Mean nearest-neighbour distance and density for a set of crystals that contain platinum

For 17 crystals that contain platinum, the mean nearest-neighbour distance and density were calculated with PBEsol using the unnamed plane-wave code. The results are given in the table. The mean atomic mass in the table is determined by the composition alone and is not an output of the calculations.

\begin{tabular}{lrrr}
\hline
crystal & mean atomic mass (u) & mean nearest-neighbour distance (Å) & density (g/cm³) \\
\hline
Pt6SiGe2 (P-6) & 149 & 2.4617 & 16.57 \\
CuPt3 (Cmmm) & 162 & 2.7101 & 18.93 \\
PtIr (R-3m) & 194 & 2.7286 & 22.13 \\
Al10Cu3PtRh (Pm) & 51 & 2.5082 & 5.13 \\
Cs2PtF6 (Fm-3m) & 64 & 2.2247 & 5.24 \\
Ti2Co3PtIr2 (C2/m) & 107 & 2.6071 & 13.78 \\
TaAl5Pt2 (I4/mmm) & 88 & 2.5997 & 9.65 \\
PdPt3Si4 (P-1) & 100 & 2.4229 & 11.28 \\
Al2NiPt (Heusler) & 77 & 2.5728 & 9.74 \\
Fe9CoPt2 (P2/m) & 79 & 2.4633 & 10.92 \\
Al7Pt (I4/mmm) & 48 & 2.7544 & 5.16 \\
Al2NiPt5 (I4/mmm) & 136 & 2.6938 & 16.11 \\
FeCoPt2 (Cmmm) & 126 & 2.6334 & 15.87 \\
ZrPtSi2Ge2 (C2) & 81 & 2.6263 & 8.36 \\
BaPt4O8 (R-3m) & 80 & 2.1170 & 8.28 \\
Pt4GeTe5 (R-3m) & 149 & 2.7548 & 11.50 \\
PtSi (Pmma) & 112 & 2.5190 & 12.96 \\
\hline
\end{tabular}

The density ranges from 5.13 g/cm³ for Al10Cu3PtRh to 22.13 g/cm³ for PtIr. For most pairs of crystals in the table, the one with the higher density also has the higher mean atomic mass. One deviation concerns FeCoPt2 and Pt4GeTe5: with 15.87 g/cm³ against 11.50 g/cm³, FeCoPt2 has the higher density, yet its mean atomic mass, 126 u, is lower than the 149 u of Pt4GeTe5. The lower density of Pt4GeTe5 relative to FeCoPt2 despite its heavier atoms is explained by the volume per atom: 21.53 Å³ for Pt4GeTe5 and 13.21 Å³ for FeCoPt2.